Values of surface energy, ionisation energy, electron affinity and mean nearest-neighbour distance for 19 films that contain oxygen are given below. They were computed with the unnamed code using r2SCAN.

\begin{tabular}{lrrrrrr}
\hline
crystal & crystal structure & film & surface energy (J/m²) & ionisation energy (eV) & electron affinity (eV) & mean nearest-neighbour distance (Å) \\
\hline
ThSO(100) & P4/nmm & 7.9 Å & 1.1 & 5.2 & 2.588 & 2.4830 \\
Ca2PtO4(100) & Pbam & 14.3 Å & 2.0 & 4.4 & 3.595 & 2.1009 \\
KSbO3(10-11) & R-3 & 9.1 Å & 0.7 & 4.9 & 1.732 & 2.0817 \\
CaSnO3(10-11) & R-3 & 13.6 Å & 1.5 & 5.2 & 2.524 & 2.0738 \\
ZrO2(010) & Pca2\_1 & 10.2 Å & 1.9 & 7.3 & 3.503 & 2.0657 \\
HfO2(100) & P2\_1/c & 15.1 Å & 1.9 & 7.5 & 3.285 & 2.0455 \\
ZrHfO4(001) & P-42\_1m & 12.9 Å & 1.9 & 5.9 & 1.775 & 2.0023 \\
Mg2ZnO3(11-20) & P-3m1 & 6.0 Å & 2.1 & 5.0 & 3.083 & 1.9912 \\
LaTaO4(010) & C2/c & 17.1 Å & 1.2 & 7.1 & 2.746 & 1.9645 \\
TiO2(001) & I4\_1/amd & 9.6 Å & 1.3 & 6.5 & 4.636 & 1.9313 \\
MgSb2O6(100) & P4\_2/mnm & 4.7 Å & 1.5 & 8.4 & 6.022 & 1.9257 \\
TaCrO4(110) & I4\_1md & 9.3 Å & 1.4 & 6.8 & 4.998 & 1.9013 \\
MgTiO3(0001) & R-3 & 4.6 Å & 1.3 & 5.2 & 1.249 & 1.8962 \\
BaO2(001) & I4/mmm & 10.3 Å & 0.3 & 4.6 & 1.751 & 1.8793 \\
Li2O(010) & Pnma & 6.2 Å & 0.9 & 4.0 & 0.997 & 1.8555 \\
SrO2(100) & Cmcm & 10.3 Å & 0.4 & 4.3 & 1.270 & 1.8196 \\
YVO4(101) & I4\_1/a & 4.6 Å & 0.8 & 7.2 & 3.360 & 1.7874 \\
GeO2(0001) & P3\_221 & 15.2 Å & 0.7 & 8.7 & 4.448 & 1.7363 \\
BAsO4(100) & I-4 & 6.9 Å & 2.0 & 7.4 & 3.356 & 1.4878 \\
\hline
\end{tabular}

- The largest value of electron affinity belongs to MgSb2O6(100) (6.022 eV), the smallest to Li2O(010) (0.997 eV).
- Crystals with a larger electron affinity tend to have a higher ionisation energy.
- One exception: electron affinity is 3.595 eV for Ca2PtO4(100) and 1.775 eV for ZrHfO4(001), while ionisation energy is 4.4 eV for Ca2PtO4(100) and 5.9 eV for ZrHfO4(001), so the ionisation energy of Ca2PtO4(100) is lower despite its larger electron affinity.
- Another case: TiO2(001) has a larger electron affinity than HfO2(100) (4.636 eV vs. 3.285 eV), while the ionisation energy of TiO2(001) (6.5 eV) is lower than that of HfO2(100) (7.5 eV).